The table below lists the density, formation energy, effective hole mass and shear modulus of 8 crystals of space group C222, as they were calculated with PBEsol in the unnamed plane-wave code. Not all of these crystals were necessarily possible to make. The calculations did not decide this, and some existed only on paper.

```json
[
  {"crystal": "Mn2TeSe", "density (g/cm³)": 5.13, "formation energy (eV/atom)": -0.1237, "hole mass (mₑ)": 1.4, "shear modulus (GPa)": 10},
  {"crystal": "Al2Ga4P3N3", "density (g/cm³)": 4.31, "formation energy (eV/atom)": -0.5009, "hole mass (mₑ)": 0.5, "shear modulus (GPa)": 69},
  {"crystal": "Al5InP6", "density (g/cm³)": 2.85, "formation energy (eV/atom)": -0.5130, "hole mass (mₑ)": 0.4, "shear modulus (GPa)": 43},
  {"crystal": "Al5InAs6", "density (g/cm³)": 4.10, "formation energy (eV/atom)": -0.3931, "hole mass (mₑ)": 0.3, "shear modulus (GPa)": 37},
  {"crystal": "AlGaInP3", "density (g/cm³)": 3.85, "formation energy (eV/atom)": -0.3817, "hole mass (mₑ)": 0.2, "shear modulus (GPa)": 42},
  {"crystal": "AlGa2In3P6", "density (g/cm³)": 4.25, "formation energy (eV/atom)": -0.3178, "hole mass (mₑ)": 0.2, "shear modulus (GPa)": 40},
  {"crystal": "Al6BiSbAs4", "density (g/cm³)": 4.35, "formation energy (eV/atom)": -0.2572, "hole mass (mₑ)": 0.2, "shear modulus (GPa)": 34},
  {"crystal": "Al2Ga4As5P", "density (g/cm³)": 4.59, "formation energy (eV/atom)": -0.3669, "hole mass (mₑ)": 0.2, "shear modulus (GPa)": 43}
]
```

In most cases, a crystal with a higher shear modulus than another had a lower formation energy. An exception was found in Al2Ga4As5P and Al5InAs6. Although the shear modulus was higher for Al2Ga4As5P (43 GPa) than for Al5InAs6 (37 GPa), the formation energy of Al2Ga4As5P was higher: -0.3669 eV/atom against -0.3931 eV/atom. Averaged over the 5 crystals that contain phosphorus, the shear modulus came to 47 GPa, against 27 GPa for the remaining crystals.